Here we summarize PBEsol calculations in GPAW of the substitution energy and change in volume per atom for 9 phosphorus-doped crystals.

```
crystal    crystal structure                     defect  substitution energy (eV)  change in volume (%)
TiTaC2                  R-3m  P-doped, cell of 28 atoms                       1.4                  3.29
GeS                      R3m  P-doped, cell of 32 atoms                       0.9                 -1.07
Ge                   diamond  P-doped, cell of 32 atoms                       0.6                  0.02
Si5Ge2C3                  Cm  P-doped, cell of 30 atoms                       0.4                  1.14
Si5Ge                  I-4m2  P-doped, cell of 30 atoms                       0.2                 -0.77
ZrC                rock salt  P-doped, cell of 32 atoms                       0.0                  2.52
Si3Ge12Sn                 Pm  P-doped, cell of 32 atoms                       0.0                  0.14
AlB2Sb2As               P3m1  P-doped, cell of 24 atoms                      -0.6                 -1.03
ZrSiC2                  P3m1  P-doped, cell of 36 atoms                      -1.0                  2.73
```

The change in volume per atom spans from -1.07 % for P-doped GeS to 3.29 % for P-doped TiTaC2. We see no clear trend linking the change in volume per atom to the substitution energy in this set. If we split the table, the 4 crystals that contain carbon come to a mean change in volume per atom of 2.42 %, compared with -0.54 % for the remaining ones.